The table lists mean nearest-neighbour distance, ionisation energy and minimum direct gap for 13 films that contain lithium, calculated with PBE in GPAW 26.7.0.

| crystal | crystal structure | film | mean nearest-neighbour distance (Å) | ionisation energy (eV) | minimum direct gap (eV) |
|---|---|---|---|---|---|
| LiBiI4(110) | Imma | 9.4 Å | 2.94 | 6.237 | 1.8 |
| Li3Bi(0001) | P6_3/mmc | 12.8 Å | 2.74 | 3.030 | 0.9 |
| NaLiSe(110) | – | 10 Å, Li at the surface | 2.74 | 5.241 | 2.4 |
| LiI(110) | rock salt | 4.3 Å | 2.70 | 6.101 | 3.9 |
| LiMgAs(110) | half-Heusler | 4.4 Å | 2.60 | 4.518 | 1.7 |
| LiGaAsI(11-20) | R3m | 12.4 Å | 2.56 | 5.034 | 1.1 |
| Li5Ga5Te8Se2(11-20) | – | 11 Å, Se at the surface | 2.53 | 5.223 | 0.7 |
| LiCl(001) | rock salt | 7.7 Å | 2.52 | 7.043 | 5.9 |
| Li2ScBiS4(010) | C2/m | 9.5 Å | 2.49 | 5.121 | 1.4 |
| LiAg3Br4(010) | C2/m | 4.1 Å | 2.46 | 6.283 | 2.7 |
| Li3As(11-20) | P6/mmm | 9.0 Å | 2.46 | 4.038 | 1.3 |
| LiScS2(11-20) | R-3m | 3.7 Å | 2.40 | 6.258 | 2.9 |
| NaLiAl2S4(11-20) | P3m1 | 9.6 Å | 2.30 | 5.792 | 2.3 |

Of all entries, LiCl(001) has the highest ionisation energy, 7.043 eV, and Li3Bi(0001) the lowest ionisation energy, 3.030 eV. Where the minimum direct gap is larger, the ionisation energy is mostly higher as well. An exception is LiMgAs(110): its minimum direct gap is larger than that of Li5Ga5Te8Se2(11-20) (1.7 eV against 0.7 eV), but its ionisation energy is lower (4.518 eV against 5.223 eV). Mean ionisation energy: 4.530 eV for the 3 crystals that contain arsenic, 5.633 eV for the rest.